**Computed distance to the site's neighbours, change in volume per atom and maximum gap near the Fermi level of point defects in crystals that contain tantalum**

The table lists the distance to the site's neighbours, change in volume per atom and maximum gap near the Fermi level of 8 point defects in crystals that contain tantalum, calculated with HSE06 in the unnamed plane-wave code.

| crystal | crystal structure | defect | mean distance to neighbours (Å) | change in volume (%) | max. gap near the Fermi level (eV) |
|---|---|---|---|---|---|
| ScTaO4 | P2/c | 25% Ir | 1.962 | -0.7 | 2.1 |
| TaBiO4 | P-1 | Sb-doped, cell of 24 atoms | 2.459 | 0.3 | 4.1 |
| Y3TaO7 | Cmcm | La-doped, cell of 44 atoms | 2.542 | 1.1 | 5.2 |
| Ta2O5 | Cmmm | 12.5% Bi | 2.053 | 1.6 | 2.8 |
| TaNO | P2_1/c | 4.17% P | 2.361 | 1.8 | 2.3 |
| CaTa4O11 | P6_322 | Se-doped, cell of 32 atoms | 2.585 | 2.5 | 3.1 |
| MgTa2O6 | P4_2/mnm | Se-doped, cell of 36 atoms | 2.461 | 4.0 | 3.5 |
| Sr2TaAlO6 | Fm-3m | 8.33% S | 2.406 | 9.3 | 4.1 |

A larger maximum gap near the Fermi level tends to go with a larger distance to the site's neighbours, although not in every case. Take Sb-doped TaBiO4 and Se-doped CaTa4O11. The maximum gap near the Fermi level of Sb-doped TaBiO4 is larger, 4.1 eV against 3.1 eV, but its distance to the site's neighbours, 2.459 Å, is smaller than that of Se-doped CaTa4O11, 2.585 Å.